### Tin-doped crystals that contain germanium: change in volume per atom, gap between filled and empty levels and distance to the site's neighbours

Below are the change in volume per atom, gap between filled and empty levels and distance to the site's neighbours of 11 tin-doped crystals that contain germanium, as calculated using r2SCAN in VASP.

```
crystal    crystal structure                      defect  change in volume (%)  gap between filled and empty levels (eV)  mean distance to neighbours (Å)
Co4Si3Ge                  R3  Sn-doped, cell of 32 atoms                   2.1                                     0.000                             2.63
SiGe2                  I-4m2  Sn-doped, cell of 30 atoms                   1.6                                     0.693                             2.58
AlGeP                   P3m1  Sn-doped, cell of 24 atoms                   2.1                                     0.683                             2.56
Zn2SiGeP4                I-4  Sn-doped, cell of 32 atoms                   2.3                                     1.437                             2.47
Si6GeC5                 P31m  Sn-doped, cell of 36 atoms                   2.2                                     1.756                             2.18
Al4GeO8                 C2/m  Sn-doped, cell of 26 atoms                   6.7                                     0.000                             2.16
Ga4GeO8                 C2/m  Sn-doped, cell of 26 atoms                   5.1                                     0.000                             2.09
SiGeO4               P-42_1m  Sn-doped, cell of 24 atoms                   4.0                                     3.562                             2.00
Si3Ge3N8                  P3  Sn-doped, cell of 28 atoms                   2.5                                     3.610                             2.00
GeC7                   P-43m  Sn-doped, cell of 64 atoms                   1.6                                     2.458                             1.93
Si3GeO8                   C2  Sn-doped, cell of 24 atoms                   4.5                                     4.664                             1.92
```

Sn-doped GeC7 and Sn-doped Si3GeO8 have nearly the same distance to the site's neighbours (1.93 Å and 1.92 Å) but clearly different gaps between filled and empty levels (2.458 eV and 4.664 eV). A larger distance to the site's neighbours tends to go with a smaller gap between filled and empty levels, although not in every case. Sn-doped SiGe2 and Sn-doped Al4GeO8 are an exception: the distance to the site's neighbours of Sn-doped SiGe2 is larger (2.58 Å against 2.16 Å), but its gap between filled and empty levels of 0.693 eV is larger than that of Sn-doped Al4GeO8 (0.000 eV). For the 7 entries that contain silicon, the mean gap between filled and empty levels is 2.246 eV. The remaining entries have a mean of 0.785 eV.